**Computed values of density and density of states near the Fermi level for crystals of space group I4/mmm**

The table below lists the density and density of states near the Fermi level of 13 crystals of space group I4/mmm, as I calculated them with PBEsol in GPAW.

| crystal | density (g/cm³) | DOS within 0.2 eV of the Fermi level (states/eV per atom) |
|---|---|---|
| K2AgF4 | 3.57 | 0.40 |
| Al2SeO2 | 4.44 | 0.14 |
| CaFe2P2 | 5.09 | 0.43 |
| LaFe2P2 | 6.74 | 0.71 |
| CeCo2Si2 | 7.08 | 1.37 |
| Zr2Cu | 7.29 | 0.59 |
| LaNi2As2 | 8.04 | 0.42 |
| LuNi2Si2 | 8.19 | 0.60 |
| CuAg3 | 10.41 | 0.28 |
| Zn2Au | 12.10 | 0.25 |
| ZrHf3N4 | 12.31 | 0.30 |
| ZrTa2 | 13.10 | 1.28 |
| AlPt2 | 15.96 | 0.37 |

Of the crystals listed, AlPt2 has the highest density (15.96 g/cm³) and K2AgF4 the lowest density (3.57 g/cm³). There is no clear tendency linking the density of states near the Fermi level with the density among these crystals.